Below are 10 crystals of space group Pm-3m with their elastic constant C12, linear thermal expansion coefficient at 300 K and formation energy. Each value was calculated in VASP 6.6.1 with PBEsol.

| crystal | C12 (GPa) | linear thermal expansion at 300 K (×10⁻⁶/K) | formation energy (eV/atom) |
|---|---|---|---|
| Ti4CN3 | 117.3 | 6.4 | -1.719 |
| Sc3ZrN4 | 106.0 | 6.7 | -2.113 |
| Sc3AlC | 42.5 | 7.3 | -0.620 |
| Lu3InC | 35.9 | 7.9 | -0.592 |
| Ti3PbB | 57.9 | 8.2 | -0.380 |
| MgNi3C | 112.1 | 8.6 | -0.174 |
| Lu3InN | 46.8 | 8.9 | -1.083 |
| Sr3SnO | 24.4 | 15.2 | -1.589 |
| Li3BrO | 33.4 | 22.5 | -1.789 |
| K3IO | 9.6 | 30.7 | -1.335 |

As a rule of thumb, a larger linear thermal expansion coefficient at 300 K comes with a lower elastic constant C12 in this table. Some crystals do not follow it. One exception is MgNi3C. It has a larger linear thermal expansion coefficient at 300 K than Sc3AlC (8.6 ×10⁻⁶/K against 7.3 ×10⁻⁶/K), but its elastic constant C12 is higher (112.1 GPa against 42.5 GPa). Ti4CN3 has the highest elastic constant C12 in the table, 117.3 GPa. K3IO has the lowest elastic constant C12, 9.6 GPa. Of the crystals listed, 3 contain oxygen. On average their elastic constant C12 is 22.5 GPa. The other crystals average 74.1 GPa.